### Crystals that contain oxygen: density and formation energy

Calculations with MACE-MPA-0, run in MACE, supply the density and formation energy of the 12 crystals that contain oxygen in the table.

```
crystal,density (g/cm³),formation energy (eV/atom)
AgBiO2 (C2/c),8.715,-0.8674
HfTi2Pb3O9 (Cmmm),8.691,-2.5229
ZnCdO2 (Pmmm),7.321,-1.2535
La2MgGeO6 (P4/mmm),6.551,-2.8879
Ba2CeSnO6 (P4/mmm),6.438,-2.8195
NbInO4 (I-4m2),5.158,-2.2728
MgTi2PbO6 (I4mm),5.035,-2.6938
MgNbAl2O6 (R32),4.629,-2.7647
CaSiO3 (cubic perovskite),4.125,-2.9446
Nb2AsPO10 (P-4m2),4.018,-2.3072
Si3GeO8 (P-4),2.472,-2.6759
Li5PO (F-43m),1.275,-0.7199
```

Across the table, the formation energy and the density appear unrelated. The density ranges from 1.275 g/cm³ for Li5PO to 8.715 g/cm³ for AgBiO2.